Band gaps calculated for crystals of space group P4mm that contain antimony

Calculations with LDA, run in GPAW 26.7.0, gave the band gaps of 8 crystals of space group P4mm that contain antimony, which are listed in the table. All structures used here had first been relaxed with PBE+D3(BJ). The mean atomic mass was taken from the chemical formula and was not calculated. The band gaps came from LDA, which usually gives values below those measured.

| crystal | band gap (eV) | mean atomic mass (u) |
|---|---|---|
| LiNbSb2O6 | 0.513 | 44 |
| NaNbSb2O6 | 0.557 | 46 |
| KNbSb2O6 | 0.666 | 47 |
| AgSbO2 | 0.489 | 65 |
| Ga2SbAs | 0.000 | 84 |
| AuSbS2 | 0.000 | 96 |
| Ga2BiSb | 0.000 | 118 |
| In2BiSb | 0.000 | 140 |

Across the table, the mean atomic mass was generally lower for crystals whose band gap was larger. Against this tendency, KNbSb2O6 had a larger band gap than LiNbSb2O6 (0.666 eV against 0.513 eV) but a mean atomic mass that was higher (47 u against 44 u).